Mean nearest-neighbour distance and formation energy for a set of crystals of four elements

Each row gives mean nearest-neighbour distance and formation energy for one of 10 crystals of four elements. The values come from r2SCAN calculations in VASP.

```json
[
  {"crystal": "La2LuYO6", "structure": "P3m1", "mean nearest-neighbour distance (Å)": 2.32, "formation energy (eV/atom)": -3.788},
  {"crystal": "Sr2HfTiO6", "structure": "Fm-3m", "mean nearest-neighbour distance (Å)": 2.14, "formation energy (eV/atom)": -3.605},
  {"crystal": "NaLiCO3", "structure": "C2/m", "mean nearest-neighbour distance (Å)": 1.58, "formation energy (eV/atom)": -1.875},
  {"crystal": "Sc2AlIn2N5", "structure": "R3m", "mean nearest-neighbour distance (Å)": 2.22, "formation energy (eV/atom)": -1.066},
  {"crystal": "SiGeS3O", "structure": "P1", "mean nearest-neighbour distance (Å)": 1.91, "formation energy (eV/atom)": -0.987},
  {"crystal": "Ca2LaPC", "structure": "P4mm", "mean nearest-neighbour distance (Å)": 2.49, "formation energy (eV/atom)": -0.625},
  {"crystal": "Mg2Ge2Te3S3", "structure": "Cm", "mean nearest-neighbour distance (Å)": 2.49, "formation energy (eV/atom)": -0.453},
  {"crystal": "AlGaIn2Sb4", "structure": "Pm", "mean nearest-neighbour distance (Å)": 2.71, "formation energy (eV/atom)": -0.219},
  {"crystal": "W2Mo2Si5Ge3", "structure": "Pm", "mean nearest-neighbour distance (Å)": 2.59, "formation energy (eV/atom)": -0.217},
  {"crystal": "Be3InSb2P", "structure": "P-6m2", "mean nearest-neighbour distance (Å)": 2.39, "formation energy (eV/atom)": 0.050}
]
```

In most cases, the crystal with the larger mean nearest-neighbour distance also has the higher formation energy. Compare La2LuYO6 with SiGeS3O. The mean nearest-neighbour distance is 2.32 Å for La2LuYO6 and 1.91 Å for SiGeS3O. The formation energy is -3.788 eV/atom for La2LuYO6 and -0.987 eV/atom for SiGeS3O, so La2LuYO6 has the lower formation energy despite its larger mean nearest-neighbour distance. The largest mean nearest-neighbour distance is found for AlGaIn2Sb4, with 2.71 Å. The smallest is found for NaLiCO3, with 1.58 Å.